### Results for bismuth-doped crystals: substitution energy and distance to the site's neighbours

We calculated the substitution energy and distance to the site's neighbours of 8 bismuth-doped crystals with r2SCAN, using GPAW 26.7.0. The values are collected below.

```
crystal     crystal structure                      defect  substitution energy (eV)  mean distance to neighbours (Å)
Si5Sn                    P3m1  Bi-doped, cell of 24 atoms                      1.17                            2.644
SnPb3Te3Se             P4/mmm  Bi-doped, cell of 32 atoms                      1.74                            3.209
TaNbVN3                    R3  Bi-doped, cell of 24 atoms                      7.46                            2.395
Si5C3                      Pm  Bi-doped, cell of 32 atoms                      4.13                            2.241
Si4GeC                   P3m1  Bi-doped, cell of 24 atoms                      2.57                            2.313
RuTe2                    Pa-3  Bi-doped, cell of 24 atoms                      1.39                            2.763
Si4SnC5                  P3m1  Bi-doped, cell of 40 atoms                      3.16                            2.237
Na2CdPb                 F-43m  Bi-doped, cell of 32 atoms                      0.40                            3.350
```

- The substitution energy mostly runs against the distance to the site's neighbours. A crystal whose distance to the site's neighbours is larger usually has a lower substitution energy.
- Bi-doped SnPb3Te3Se goes against this tendency. Its distance to the site's neighbours is larger than that of Bi-doped Si5Sn (3.209 Å against 2.644 Å), yet its substitution energy is higher (1.74 eV against 1.17 eV).
- Of all entries, Bi-doped Na2CdPb reaches the largest distance to the site's neighbours with 3.350 Å, while Bi-doped Si4SnC5 stays at 2.237 Å, the smallest value listed.

The defects are neutral, and their energies are for atoms exchanged with the pure elements.